Below are the volume per atom, Poisson's ratio and Debye temperature of 7 crystals of three elements. They were calculated with r2SCAN+D3(BJ). The program was VASP. Mean atomic mass comes directly from the formula. The calculations do not produce it.

| crystal | structure | volume per atom (Å³) | Poisson's ratio | elastic Debye temperature (K) | mean atomic mass (u) |
|---|---|---|---|---|---|
| K2GeF6 | P-3m1 | 13.666 | 0.28 | 330 | 29 |
| BaSnO3 | cubic perovskite | 14.073 | 0.24 | 526 | 61 |
| SrSnO3 | cubic perovskite | 13.311 | 0.25 | 568 | 51 |
| HgCdSe2 | P-4m2 | 28.844 | 0.38 | 157 | 118 |
| Cd2TeS | P-4m2 | 29.628 | 0.37 | 178 | 96 |
| CaSnO3 | cubic perovskite | 12.888 | 0.27 | 599 | 41 |
| MgSnAs2 | I-42d | 27.167 | 0.31 | 262 | 73 |

The table shows a tendency. The Debye temperature mostly falls as the Poisson's ratio grows. Compare CaSnO3 with BaSnO3. The Poisson's ratio is higher for CaSnO3 (0.27 against 0.24). The Debye temperature is higher for CaSnO3 (599 K against 526 K). This runs against the tendency.